Results for tin-doped crystals: change in volume per atom, distance to the site's neighbours and substitution energy

For 8 tin-doped crystals, I calculated the change in volume per atom, distance to the site's neighbours and substitution energy with MACE-MPA-0 in MACE, and the results are in the table below.

| crystal | crystal structure | defect | change in volume (%) | mean distance to neighbours (Å) | substitution energy (eV) |
|---|---|---|---|---|---|
| WSi2 | I4/mmm | Sn-doped, cell of 27 atoms | 1.95 | 2.6968 | 2.49 |
| Al2GaN3 | R3 | Sn-doped, cell of 48 atoms | 1.81 | 2.0734 | 1.78 |
| Al2GaP3 | Cm | Sn-doped, cell of 24 atoms | 1.58 | 2.5309 | 1.41 |
| GaIn3O6 | R3 | Sn-doped, cell of 40 atoms | 0.10 | 2.1394 | 0.16 |
| FeReAs | P-62m | Sn-doped, cell of 27 atoms | 1.99 | 2.4845 | 1.30 |
| Al2In4Sb3As3 | P3m1 | Sn-doped, cell of 36 atoms | 0.19 | 2.7280 | 0.55 |
| GaInO3 | R-3 | Sn-doped, cell of 40 atoms | 1.84 | 2.1006 | 0.75 |
| WGe2 | I4/mmm | Sn-doped, cell of 27 atoms | 1.47 | 2.8110 | 0.95 |

In terms of change in volume per atom, the range runs from 0.10 % for Sn-doped GaIn3O6 up to 1.99 % for Sn-doped FeReAs. On the whole, the substitution energy rises with the change in volume per atom in this table. Sn-doped FeReAs doesn't follow this. Its change in volume per atom is larger than that of Sn-doped Al2GaN3 (1.99 % against 1.81 %), yet its substitution energy, 1.30 eV, is lower than the 1.78 eV of Sn-doped Al2GaN3. On average, the change in volume per atom is 0.71 % for the 3 crystals that contain indium and 1.76 % for the others.

For the defects, I assumed neutral charge, with energies given for exchange of atoms with the pure elements.